Table of ionisation energy and band gap for films that contain gallium

For 13 films that contain gallium, the ionisation energy and band gap were calculated with PBE using CP2K and are given below. Before these calculations, all structures had been relaxed with PBEsol.

| crystal | crystal structure | film | ionisation energy (eV) | band gap (eV) |
|---|---|---|---|---|
| Sc4GaN5(110) | C2/m | 11.9 Å | 3.51 | 0.74 |
| ScGa2N3(10-10) | – | 8 Å, Sc at the surface | 3.60 | 1.45 |
| Ga2InN3(10-10) | – | 8 Å, In at the surface | 4.73 | 0.32 |
| GaInAs2(11-20) | R3m | 6.2 Å | 4.82 | 0.33 |
| Ga5SbAs4(100) | Imm2 | 8.1 Å | 4.82 | 0.93 |
| GaAlSb2(11-20) | P3m1 | 8.7 Å | 4.89 | 0.97 |
| AlGa3As2P2(010) | Cm | 5.9 Å | 5.32 | 0.31 |
| Ga3As2P(100) | Imm2 | 3.9 Å | 5.35 | 1.66 |
| AlGaInN3(010) | Cm | 9.7 Å | 5.45 | 1.23 |
| GaIn2P3(100) | Imm2 | 4.0 Å | 5.55 | 1.83 |
| ScGaO3(100) | C2/m | 18.8 Å | 6.49 | 3.55 |
| AlGaIn2O6(11-20) | R-3 | 10.5 Å | 6.67 | 1.45 |
| Ga2O3(100) | C2/m | 11.9 Å | 7.00 | 2.26 |

Ga2O3(100) shows the highest ionisation energy in the table, 7.00 eV, while Sc4GaN5(110) shows the lowest, 3.51 eV. Crystals with a larger band gap mostly have a higher ionisation energy as well.

The tendency fails for ScGa2N3(10-10) and AlGa3As2P2(010). Although ScGa2N3(10-10) has the larger band gap, 1.45 eV against 0.31 eV, its ionisation energy of 3.60 eV is lower than the 5.32 eV of AlGa3As2P2(010). Of the crystals in the table, 3 contain oxygen. Their mean ionisation energy is 6.72 eV, while the others average 4.80 eV.